## Calculated density of states near the Fermi level and formation energy of crystals that contain gold

The table below lists the density of states near the Fermi level and formation energy of 9 crystals that contain gold, calculated at the r2SCAN level with VASP.

<table>
<tr><th>crystal</th><th>DOS within 0.2 eV of the Fermi level (states/eV per atom)</th><th>formation energy (eV/atom)</th></tr>
<tr><td>AuSb4 (C2/c)</td><td>0.5</td><td>0.088</td></tr>
<tr><td>Ga8AuSb (C222)</td><td>0.3</td><td>0.014</td></tr>
<tr><td>Ag3Au2 (R-3m)</td><td>0.3</td><td>-0.047</td></tr>
<tr><td>InCu2Au2Bi (I4mm)</td><td>0.3</td><td>-0.048</td></tr>
<tr><td>In4Au (I4/mmm)</td><td>0.4</td><td>-0.059</td></tr>
<tr><td>AgAu3 (Cu3Au type)</td><td>0.3</td><td>-0.063</td></tr>
<tr><td>Au5PdSn2 (Pmm2)</td><td>0.3</td><td>-0.097</td></tr>
<tr><td>Zr5HfAgAu2 (Fmm2)</td><td>0.5</td><td>-0.353</td></tr>
<tr><td>InAuPd2Sn (P3m1)</td><td>0.4</td><td>-0.407</td></tr>
</table>

The formation energy ranges from -0.407 eV/atom for InAuPd2Sn to 0.088 eV/atom for AuSb4. The density of states near the Fermi level and the formation energy do not appear to be related in any consistent way here.